In this section we compare 14 crystals that contain platinum. With SevenNet-l3i5 in SevenNet 0.13.0, we calculate their mean nearest-neighbour distance and Young's modulus, which the table lists.

| crystal | structure | mean nearest-neighbour distance (Å) | Young's modulus (GPa) |
|---|---|---|---|
| GdCdHgPt | F-43m | 3.066 | 28.15 |
| Pt2NCl | P4_2 | 2.040 | 35.38 |
| NiPdPt2Ge4 | Pm | 2.467 | 79.06 |
| PdPtSiGe | Pmc2_1 | 2.460 | 86.56 |
| Ti2NiPt3Si2 | Pm | 2.433 | 90.72 |
| Y4Ni3PtSb4 | P-43m | 2.771 | 92.87 |
| Ta2CuPt | P4/mmm | 2.703 | 100.43 |
| Pd2PtRuSi4 | Pm | 2.432 | 124.80 |
| Ta3Nb3AlPt | R3 | 2.669 | 130.14 |
| Cu2PdPt | C2/m | 2.650 | 153.53 |
| Ni3Pt2RuSi3 | Amm2 | 2.349 | 153.59 |
| Fe2Ni5Pt | P4/mmm | 2.508 | 183.35 |
| Mn5CoPt2 | I4/mmm | 2.600 | 193.77 |
| Ni3Pt | Cu3Au type | 2.581 | 205.23 |

The Young's modulus ranges from 28.15 GPa for GdCdHgPt up to 205.23 GPa for Ni3Pt. For this set of crystals, knowing the mean nearest-neighbour distance tells us little about the Young's modulus. With a mean nearest-neighbour distance of 2.467 Å for NiPdPt2Ge4 and 2.508 Å for Fe2Ni5Pt, the two crystals are almost equal in this respect, yet the Young's modulus is 79.06 GPa for NiPdPt2Ge4 and 183.35 GPa for Fe2Ni5Pt.

Whether all of these crystals can be made is a question these calculations do not answer, and some of them exist only on paper.